# Overview of the calculated densities of states near the Fermi level of crystals that contain rhodium

Listed below are the densities of states near the Fermi level of 8 crystals that contain rhodium, as calculated with LDA in VASP. Prior to these calculations, the structures were relaxed with PBE. It should be kept in mind that the mean atomic mass follows from the formula and is not a calculated result.

```
crystal           mean atomic mass (u)  DOS within 0.2 eV of the Fermi level (states/eV per atom)
Y4MgScRh2 (R-3m)                  78.8                                                        1.0
Pt2RhTe6 (C2/m)                  139.9                                                        0.3
CuRh (WC type)                    83.2                                                        1.5
CoRh (WC type)                    80.9                                                        1.4
Al4CuRh (I422)                    45.7                                                        0.4
MgRhP2 (R3m)                      47.3                                                        0.5
LaRhGe3 (I4mm)                    91.9                                                        0.3
CuRh2 (I4/mcm)                    89.8                                                        1.8
```

Averaged over the 3 crystals that contain copper, the density of states near the Fermi level is 1.2 states/eV per atom. For the other crystals, the average is 0.7 states/eV per atom. No clear relation between density of states near the Fermi level and mean atomic mass is apparent in this table.